For 8 crystals that contain vanadium, I calculated the net spin moments per atom with LDA as implemented in FLEUR. The results are collected in the following table. All calculations used structures that had previously been relaxed with r2SCAN+rVV10. I derived the mean atomic mass from the chemical formula, not from the calculations.

```
crystal,structure,mean atomic mass (u),net moment per atom (μB)
VPtS4,P-3m1,62.4,0.161
VTe2,Pa-3,102.0,0.964
VS2,P6_3mc,38.4,0.000
VSe2,P6_3/mmc,69.6,0.239
VS2,P6_3/mmc,38.4,0.108
VCl3,R-3,39.3,0.500
VTe2,P6_3/mmc,102.0,0.251
VTe2,CdI2 type,102.0,0.204
```

The net spin moment per atom ranges from 0.000 μB for VS2 (P6_3mc) to 0.964 μB for VTe2 (Pa-3). As a rule, though with some exceptions, I find a higher mean atomic mass for crystals whose net spin moment per atom is larger. For VCl3 and VTe2 (CdI2 type), the trend is reversed: VCl3 has the larger net spin moment per atom of the two (0.500 μB and 0.204 μB), but the mean atomic mass of VCl3 (39.3 u) is lower than that of VTe2 (CdI2 type) (102.0 u). Averaged over the 3 crystals that contain sulfur, the net spin moment per atom is 0.090 μB. For the remaining crystals, the mean is 0.432 μB.